### Net spin moment per atom and degree of spin polarisation near the Fermi level of crystals of three elements

The net spin moment per atom and degree of spin polarisation near the Fermi level given here for 16 crystals of three elements are results of r2SCAN calculations carried out with the unnamed plane-wave code. Relaxation of the crystal structures had been carried out with PBEsol in advance.

```
crystal   structure  net moment per atom (μB)  degree of spin polarisation (%)
CoNiPd2        Pmm2                      0.86                               70
HfMnCo         Imma                      0.90                                7
YMnSi        P4/nmm                      0.65                               60
LiMnBi2      P4/nmm                      0.97                               29
CeTl3F6       Fm-3m                      0.09                               67
MnFeNi6       Fm-3m                      1.35                               38
MnCo2Si     Heusler                      1.25                              100
KFe2As2      I4/mmm                      0.48                               17
NbCrN2         R-3m                      0.48                               32
Co6SiGe2        P-6                      0.79                               62
Fe3C2F        P-4m2                      0.79                               45
AlCo3Ni4       P2/m                      0.90                               63
HoFe2Sn2     I4/mmm                      1.85                               62
Ti3Cr2N5       C2/m                      0.38                               55
Al2Fe6C      P4/mmm                      1.32                               13
CoNi6Pt      P4/mmm                      0.85                               69
```

The degree of spin polarisation near the Fermi level and the net spin moment per atom do not appear to be related in any clear way here. Averaged over the 3 crystals that contain silicon, the degree of spin polarisation near the Fermi level is 74 %. Over the other crystals it is 44 %.